Below are the density, electron mean free path at 300 K and phonon-limited resistivity at 300 K of 10 crystals that contain titanium. All values come from r2SCAN calculations run in the unnamed code.

```
crystal,density (g/cm³),electron mean free path at 300 K (nm),resistivity from phonons at 300 K (μΩ cm)
TiMoC2 (P-3m1),6.532,3,69.6
Ti5Ir3 (P4/mmm),11.183,6,47.7
MgZr2Ti (P4/mmm),4.885,4,47.5
TiW3N4 (P-6m2),13.635,3,41.9
HfTiN2 (R3m),7.935,5,28.5
TiNb2Si2 (P4/mbm),6.199,12,27.9
Ti3Mo5 (Im-3m),8.297,3,23.7
TiNb2AlC2 (P6_3/mmc),6.028,10,20.9
TiTaN (P3m1),10.514,12,19.9
TiTaCN (R3m),10.172,5,17.8
```

Across the table, TiW3N4 is at the top end of the density range with 13.635 g/cm³, and MgZr2Ti is at the bottom end with 4.885 g/cm³. Knowing the electron mean free path at 300 K of a crystal here says little about its density.